### Density of states near the Fermi level, degree of spin polarisation near the Fermi level and net spin moment per atom, computed for crystals that contain iron

Listed are 6 crystals that contain iron. For each, density of states near the Fermi level, degree of spin polarisation near the Fermi level and net spin moment per atom were calculated with vdW-DF2, using SIESTA. Crystal structures were relaxed with r2SCAN before these calculations.

```
crystal               DOS within 0.2 eV of the Fermi level (states/eV per atom)  degree of spin polarisation (%)  net moment per atom (μB)
InFeCo2 (Heusler)                                                           0.4                            12.56                       1.3
Sc2Zn4FeGe2 (I4/mmm)                                                        0.4                            13.49                       0.2
ZnFeCo2 (Heusler)                                                           0.7                            50.96                       1.2
GaFeCo2 (Heusler)                                                           0.3                            64.42                       1.3
FeNi (Pmma)                                                                 0.8                            65.98                       1.6
FeCo2Pb (Heusler)                                                           1.2                            68.66                       1.4
```

A higher degree of spin polarisation near the Fermi level mostly goes with a larger net spin moment per atom. ZnFeCo2 departs from the tendency relative to InFeCo2: degree of spin polarisation near the Fermi level 50.96 % against 12.56 %, net spin moment per atom 1.2 μB against 1.3 μB. Its net spin moment per atom is thus smaller although its degree of spin polarisation near the Fermi level is higher. The largest net spin moment per atom in the table is that of FeNi (1.6 μB), the smallest that of Sc2Zn4FeGe2 (0.2 μB).